# Point defects in crystals that contain oxygen: defect formation energy, maximum shift of a host atom and gap between filled and empty levels

The defect formation energy, maximum shift of a host atom and gap between filled and empty levels given here for 10 point defects in crystals that contain oxygen came from r2SCAN calculations run in VASP.

```
crystal     crystal structure                                             defect  defect formation energy (eV)  max. shift of a host atom (Å)  gap between filled and empty levels (eV)
K2TaNbO6                Fm-3m                Ta-on-Nb antisite, cell of 40 atoms                         -0.68                           0.00                                       2.3
MgZn3O4                  P3m1  Mg-on-Zn antisite (site 1 of 6), cell of 48 atoms                         -2.55                           0.02                                       1.7
BaSrZrGeO6              F-43m                Sr-on-Ba antisite, cell of 40 atoms                         -0.22                           0.03                                       4.7
GaCuO2               P6_3/mmc                Ga-on-Cu antisite, cell of 32 atoms                          0.44                           0.09                                       0.8
SiGeO4                P-42_1m                       Si vacancy, cell of 23 atoms                         15.24                           0.13                                       0.0
MgO                  wurtzite                  Li interstitial, cell of 49 atoms                          2.00                           0.22                                       0.0
InCuO2                   R-3m                In-on-Cu antisite, cell of 28 atoms                          0.28                           0.22                                       0.4
GeO2                 P4_2/mnm                   H interstitial, cell of 25 atoms                          2.38                           0.23                                       0.0
LuYTa2O8                   C2                  Lu interstitial, cell of 25 atoms                          3.71                           0.36                                       0.0
HfSn3O8                  Cmmm         Sn vacancy (site 1 of 2), cell of 23 atoms                         12.63                           0.47                                       0.0
```

Where the gap between filled and empty levels was larger, the defect formation energy was mostly lower. The Sr-on-Ba antisite in BaSrZrGeO6 and the Mg-on-Zn antisite in MgZn3O4 did not fit this. The gap between filled and empty levels of the Sr-on-Ba antisite in BaSrZrGeO6 was larger (4.7 eV against 1.7 eV), but its defect formation energy, -0.22 eV, was higher than the -2.55 eV of the Mg-on-Zn antisite in MgZn3O4.

The defects were neutral, and their energies are for atoms exchanged with the pure elements.